**Minimum direct gaps across a set of crystals that contain germanium**

In VASP 6.6.1, with HSEsol, the minimum direct gaps were calculated for 9 crystals that contain germanium, and the table reports the results. All calculations start from structures previously relaxed with HSE06. Mean atomic masses in the table follow directly from the formulas and are not results of the calculations.

| crystal | minimum direct gap (eV) | mean atomic mass (u) |
|---|---|---|
| GeSn4Te5 (I4) | 0.72 | 118.55 |
| GeSiO3 (cubic perovskite) | 3.43 | 29.74 |
| Si3GeC2 (Cmc2_1) | 2.08 | 30.15 |
| TiGeO3 (cubic perovskite) | 3.10 | 33.70 |
| HfGeO3 (cubic perovskite) | 2.84 | 59.82 |
| ZrGeO3 (cubic perovskite) | 2.79 | 42.37 |
| SiGeO4 (I-4) | 6.79 | 27.45 |
| GeSnO3 (cubic perovskite) | 3.47 | 47.87 |
| Sc2GeTe4 (I-4m2) | 0.78 | 96.13 |

Of all entries, SiGeO4 shows the largest minimum direct gap and GeSn4Te5 the smallest, with 6.79 eV and 0.72 eV respectively. Crystals with a larger minimum direct gap mostly have a lower mean atomic mass. Compare GeSnO3 and Si3GeC2. Although the minimum direct gap of GeSnO3 is larger (3.47 eV against 2.08 eV), its mean atomic mass (47.87 u) is higher than the 30.15 u of Si3GeC2. The 6 crystals that contain oxygen have a mean minimum direct gap of 3.74 eV, the others one of 1.19 eV. For TiGeO3 3.10 eV, ZrGeO3 2.79 eV, HfGeO3 2.84 eV, which differ only in one element taken further down its group, the minimum direct gap shows no steady trend.